Here are the calculated mean nearest-neighbour distance and density of states near the Fermi level of 11 films that contain lead. Method: PBEsol, run in GPAW.

```
crystal	crystal structure	film	mean nearest-neighbour distance (Å)	DOS within 0.2 eV of the Fermi level (states/eV per atom)
GePb3C2(11-20)	P3m1	3.9 Å	2.1444	0.330
Si5Pb(11-20)	P3m1	6.0 Å	2.3797	0.390
PbBi(001)	–	13 Å, Pb at the surface	3.1243	0.602
BaPb(001)	Cmcm	7.2 Å	3.3181	0.968
Pt2SnPb(10-10)	–	7 Å, Pb at the surface	2.6819	0.441
SrPbP(001)	–	9 Å, Pb at the surface	2.6858	0.564
BaMg2Pb2(100)	P4/nmm	4.9 Å	3.0473	0.463
LaInPb2(111)	–	8 Å, Pb at the surface	3.2830	0.498
PtPb(10-10)	NiAs type	3.7 Å	2.7544	0.598
YAuPb(110)	half-Heusler	7.1 Å	2.8970	0.949
V2Ga4Pb(100)	–	9 Å, Pb at the surface	2.5936	0.559
```

BaPb(001) has the highest density of states near the Fermi level, at 0.968 states/eV per atom. GePb3C2(11-20) has the lowest density of states near the Fermi level, at 0.330 states/eV per atom. Crystals with a higher density of states near the Fermi level mostly have a larger mean nearest-neighbour distance as well.

Compare SrPbP(001) and BaMg2Pb2(100). SrPbP(001) has a higher density of states near the Fermi level (0.564 states/eV per atom, against 0.463 states/eV per atom for BaMg2Pb2(100)), but a smaller mean nearest-neighbour distance (2.6858 Å, against 3.0473 Å). The same holds for PtPb(10-10) and LaInPb2(111). PtPb(10-10) has a higher density of states near the Fermi level than LaInPb2(111) (0.598 states/eV per atom and 0.498 states/eV per atom). Its mean nearest-neighbour distance, however, is smaller (2.7544 Å and 3.2830 Å).